The table below lists the band gaps of 7 crystals of two elements, calculated with HLE17 in VASP 6.6.1. Atomic positions and cells were taken from a prior relaxation with rVV10. The mean atomic mass in the table is not a calculated result but follows directly from the chemical formula.

```
crystal,band gap (eV),mean atomic mass (u)
TiS2 (P4_2/nmc),1.2,37.33
GeS2 (P4_2/nmc),1.3,45.58
PbSe (C2/m),0.2,143.09
PbS2 (P4_2/nmc),0.0,90.44
GeSe (R-3m),0.4,75.80
SnS2 (P4_2/nmc),1.1,60.94
SiS2 (P4_2/nmc),2.5,30.74
```

- The band gap ranges from 0.0 eV for PbS2 to 2.5 eV for SiS2.
- The band gap and the mean atomic mass largely move against each other, and a lower mean atomic mass is found mostly among the crystals whose band gap is larger.
- Not every pair follows it, however. For GeS2 the band gap is 1.3 eV and for TiS2 it is 1.2 eV, so GeS2 has the larger band gap, but its mean atomic mass of 45.58 u is higher than the 37.33 u found for TiS2.
- For SiS2 2.5 eV, GeS2 1.3 eV, SnS2 1.1 eV, PbS2 0.0 eV, the band gap drops at every step as the changing element moves further down its group.